Band gap on the k-point mesh and volume per atom of crystals of space group Pnma that contain oxygen

For 16 crystals of space group Pnma that contain oxygen, band gap on the k-point mesh and volume per atom were calculated with PBE+U, using VASP. The table gives the results. A gap below 0.1 eV counts as zero.

```
crystal   gap on the k-point mesh (eV)  volume per atom (Å³)
GdSeClO3                          4.40                  20.0
CsCrSiO4                          1.46                  18.6
KNa2MnO3                          0.25                  15.4
EuHo2O4                           1.60                  14.7
NaMnCuO2                          0.00                  13.5
ZnCrGeO4                          0.00                  12.2
PrCoO3                            1.32                  12.0
TbMnO3                            0.56                  11.8
GdCrO3                            3.10                  11.7
PrNiO3                            0.00                  11.7
SmNiO3                            0.00                  11.4
LiFeCuO2                          1.29                  10.9
HoNiO3                            0.00                  10.9
CaMnO3                            0.50                  10.8
TbCoO3                            1.41                  10.6
LiMnAlO4                          1.78                   9.6
```

Averaged over the 3 crystals that contain nickel, the band gap on the k-point mesh comes to 0.00 eV. Over the others it comes to 1.36 eV. Across these crystals, volume per atom does not follow band gap on the k-point mesh in any clear way.